A survey of sheets that contain sulfur: computed electron affinity, ionisation energy and minimum direct gap

Calculations with VASP at the HSE06+D3(BJ) level supply the electron affinity, ionisation energy and minimum direct gap of the 9 sheets that contain sulfur assembled in the table. The geometries entering these calculations stem from an earlier relaxation with PBE+D3(BJ).

| crystal | form | electron affinity (eV) | ionisation energy (eV) | minimum direct gap (eV) |
|---|---|---|---|---|
| Bi2Se2S | parallel, Se over S | 5.0 | 5.9 | 0.97 |
| BiSbS3 | 2 layers | 5.0 | 6.1 | 1.07 |
| Bi2S3 | parallel, S over Bi | 5.1 | 6.5 | 1.42 |
| Sb4Se3S3 | 2 layers | 4.0 | 5.5 | 1.66 |
| SnSeS | 2 layers | 5.1 | 6.6 | 1.69 |
| SnS2 | turned 180°, S over Sn | 5.0 | 7.3 | 2.53 |
| InS | single layer | 4.1 | 7.0 | 2.91 |
| Al2SeS | single layer | 3.7 | 6.6 | 3.52 |
| GaS | single layer | 3.5 | 6.9 | 3.72 |

- On the whole, the ionisation energy and the minimum direct gap rise together: where the ionisation energy is higher, the minimum direct gap is usually larger too.
- One departure from the trend concerns BiSbS3 and Sb4Se3S3. Although the ionisation energy of BiSbS3 is higher, at 6.1 eV compared with 5.5 eV, its minimum direct gap is smaller, 1.07 eV against 1.66 eV.
- Likewise, SnS2 has a higher ionisation energy than Al2SeS, with 7.3 eV against 6.6 eV, but its minimum direct gap of 2.53 eV is nonetheless smaller than that of Al2SeS, which is 3.52 eV.
- At one end of the range of minimum direct gaps stands GaS with 3.72 eV, at the other Bi2Se2S with 0.97 eV.
- For the 3 crystals that contain bismuth, the mean minimum direct gap comes to 1.15 eV, and for the remaining crystals to 2.67 eV.